The following table gives the net spin moments per atom of 12 crystals of space group P4/mmm that contain iridium, as calculated with PBE in Quantum ESPRESSO 7.5. Values of the mean atomic mass were taken from the chemical formula and did not come from the calculations.

```
crystal     net moment per atom (μB)  mean atomic mass (u)
Fe2PdIr                        0.000                   103
Al2CoIr                        0.056                    76
Al4CoRhIr2                     0.060                    82
Co2IrMo                        0.196                   102
FePtIr6                        0.312                   176
FePdIr6                        0.322                   164
FeAuIr6                        0.395                   176
Ni2CuIr                        0.441                    93
CoIr                           0.630                   126
MnIr                           0.649                   124
Co2NiIr                        1.095                    92
Co2AgIr                        1.240                   104
```

The values in the table gave no indication that the net spin moment per atom depended on the mean atomic mass in a systematic way. With values of mean atomic mass of 103 u and 104 u, Fe2PdIr and Co2AgIr were almost alike in this respect, yet their net spin moment per atom was clearly different: 0.000 μB for Fe2PdIr and 1.240 μB for Co2AgIr. The net spin moment per atom was largest for Co2AgIr, at 1.240 μB, and smallest for Fe2PdIr, at 0.000 μB.